Using the unnamed code with PBEsol, we calculated the degree of spin polarisation near the Fermi level, density and volume per atom of 7 crystals of space group I4/mmm. Here are the numbers. The mean atomic mass is not a calculated result. It follows directly from the formula.

\begin{tabular}{lrrrr}
\hline
crystal & degree of spin polarisation (\%) & density (g/cm³) & volume per atom (Å³) & mean atomic mass (u) \\
\hline
SrVSb2 & 17.6 & 6.174 & 25.689 & 95.52 \\
La2Co2Se2O3 & 26.7 & 6.927 & 16.024 & 66.85 \\
VCd3 & 32.9 & 8.439 & 19.097 & 97.04 \\
Al2Ni5Pd & 40.3 & 8.174 & 11.525 & 56.73 \\
DyMn2Si2 & 72.3 & 7.253 & 15.043 & 65.71 \\
Ca2VO4 & 81.4 & 3.974 & 11.644 & 27.87 \\
Sr2CrO4 & 89.8 & 5.488 & 12.588 & 41.60 \\
\hline
\end{tabular}

As a rule of thumb for this table, the larger the volume per atom, the higher the mean atomic mass, although the trend is not strict. For SrVSb2 against VCd3 it works the other way: the larger volume per atom belongs to SrVSb2 (25.689 Å³ against 19.097 Å³), but the mean atomic mass of SrVSb2 is lower (95.52 u against 97.04 u). Looking at the volume per atom, SrVSb2 comes out on top with 25.689 Å³, and Al2Ni5Pd comes last with 11.525 Å³.